# Table of lattice parameter c, elastic constant C12 and elastic constant C44 for crystals of space group P3 that contain silicon

Calculated data: lattice parameter c, elastic constant C12 and elastic constant C44 of 6 crystals of space group P3 that contain silicon. Method: PET-OMAD-S. Program: UPET.

```
crystal      c (Å)  C12 (GPa)  C44 (GPa)
Si5Ge7        6.47      44.95      39.00
Si3Ge3N8      5.80     126.37      99.93
Hf4Ta5NbSi6   5.28     141.06      56.87
Hf4TiTa5Si6   5.25     142.87      58.04
Hf4Ta5VSi6    5.21     147.24      60.72
Hf4Ta5MoSi6   5.25     148.33      58.76
```

A higher elastic constant C12 mostly goes with a smaller lattice parameter c in this table. Compare Hf4Ta5MoSi6 with Hf4Ta5VSi6. Hf4Ta5MoSi6 has the higher elastic constant C12 (148.33 GPa against 147.24 GPa), but its lattice parameter c is larger (5.25 Å against 5.21 Å). Hf4Ta5MoSi6 has the highest elastic constant C12 in the table, 148.33 GPa. Si5Ge7 has the lowest elastic constant C12, 44.95 GPa.

Whether each crystal can be made is not shown by calculations like these. Some may exist only on paper.